## Gallium-doped crystals: calculated maximum gap near the Fermi level and maximum atomic spin moment

Listed below are 6 gallium-doped crystals together with their maximum gap near the Fermi level and maximum atomic spin moment. These quantities were computed at the r2SCAN+D3(BJ) level, and the unnamed code was used for all calculations. The atomic positions and cell parameters had been optimized with r2SCAN before these calculations were performed.

| crystal | crystal structure | defect | max. gap near the Fermi level (eV) | max. spin moment of an atom (μB) |
|---|---|---|---|---|
| ZrTiP2Cl2 | – | Ga-doped, sheet, cell of 36 atoms | 1.195 | 0.159 |
| Si3GeO8 | C2 | Ga-doped, cell of 48 atoms | 5.237 | 0.164 |
| Zn4SeS3 | P-43m | Ga-doped, cell of 32 atoms | 1.700 | 0.202 |
| Cs2PdC2 | P-3m1 | Ga-doped, cell of 30 atoms | 0.931 | 0.270 |
| CsCSN | Pnma | Ga-doped, cell of 32 atoms | 2.056 | 0.579 |
| YScSi2O7 | C2 | Ga-doped, cell of 33 atoms | 4.775 | 0.607 |

No clear relation between the maximum gap near the Fermi level and the maximum atomic spin moment is apparent in this table. The largest maximum gap near the Fermi level in the table is found for Ga-doped Si3GeO8 (5.237 eV), and the smallest for Ga-doped Cs2PdC2 (0.931 eV).